## Notes on films that contain aluminium: ionisation energy and band gap

Below you find the ionisation energy and band gap for 7 films that contain aluminium. The numbers are calculated values. We used AM05 in SIESTA. The structures used here come from an earlier relaxation with PBE.

| crystal | crystal structure | film | ionisation energy (eV) | band gap (eV) |
|---|---|---|---|---|
| Al4GeO8(001) | C2/m | 7.6 Å | 6.63 | 1.54 |
| Al2O3(0001) | R-3c | 6.6 Å | 6.90 | 5.01 |
| Al2GaAs2P(010) | Imm2 | 6.0 Å | 5.25 | 0.46 |
| Ga3AlAs4(010) | Cm | 8.2 Å | 4.96 | 1.16 |
| AlGaIn2N4(010) | Cm | 6.7 Å | 5.34 | 1.09 |
| Sc2AlIn2N5(010) | Imm2 | 9.2 Å | 4.05 | 1.02 |
| AlH3(11-20) | R-3c | 9.0 Å | 6.35 | 1.71 |

Crystals with a larger band gap tend to have a higher ionisation energy as well. Compare Ga3AlAs4(010) with Al2GaAs2P(010). The band gap is 1.16 eV for Ga3AlAs4(010) and 0.46 eV for Al2GaAs2P(010). By the tendency, you would expect the opposite of what we find: the ionisation energy of Ga3AlAs4(010) is lower, 4.96 eV against 5.25 eV. The band gap spans a range from 0.46 eV for Al2GaAs2P(010) to 5.01 eV for Al2O3(0001).